Single layers, calculated mean nearest-neighbour distance and work function

Calculated values of mean nearest-neighbour distance and work function are given below for 17 single layers. All calculations used r2SCAN and were run in the unnamed code.

```
crystal        mean nearest-neighbour distance (Å)  work function (eV)
ZrSnTe4                                      2.922                 5.5
CuI2                                         2.547                 6.0
LaTe3                                        2.962                 5.7
Ta4MoS10                                     2.448                 6.0
Ga2Ni2S4BrCl3                                2.319                 5.9
ZrHfTe2S2                                    2.662                 5.1
TaMoS4                                       2.429                 6.1
CrSe2                                        2.494                 6.1
PdBr2                                        2.638                 5.6
TaMo3Se8                                     2.538                 5.5
ReWS4                                        2.386                 4.4
MoSeS                                        2.451                 4.9
TaMo3Te8                                     2.737                 5.1
TiSeS                                        2.464                 5.5
TaMo3S8                                      2.412                 6.0
HfSnSe4                                      2.687                 6.2
MnPTe3                                       2.504                 4.8
```

The largest work function belongs to HfSnSe4 (6.2 eV) and the smallest to ReWS4 (4.4 eV). The mean nearest-neighbour distance and the work function do not appear to be related in any consistent way here. A similar mean nearest-neighbour distance does not guarantee a similar work function. ZrHfTe2S2 (2.662 Å) and HfSnSe4 (2.687 Å) have work functions of 5.1 eV and 6.2 eV respectively.